## Table of work function and density of states near the Fermi level for sheets that contain tungsten

Using CP2K 2026.2 with PBE, we computed work function and density of states near the Fermi level for 7 sheets that contain tungsten. The values follow. Structures were relaxed beforehand with PBE+D3(BJ).

```
crystal            form  work function (eV)  DOS within 0.2 eV of the Fermi level (states/eV per atom)
WMoTe4         3 layers               4.296                                                        0.2
TaWSe4         2 layers               5.300                                                        0.5
NbWTe4         2 layers               4.628                                                        0.4
W3MoTe7Se      2 layers               4.337                                                        0.2
TaWS4      single layer               5.798                                                        0.4
NbWSe4         2 layers               5.422                                                        0.5
ReWSe4     single layer               4.743                                                        0.2
```

Where the work function is larger, the density of states near the Fermi level is usually higher too. This does not hold for TaWS4 and TaWSe4. Although TaWS4 has the larger work function (5.798 eV against 5.300 eV), its density of states near the Fermi level of 0.4 states/eV per atom is lower than the 0.5 states/eV per atom of TaWSe4. Crystals that contain tellurium (3 in all) average 4.420 eV in work function, against 5.316 eV for the remaining ones.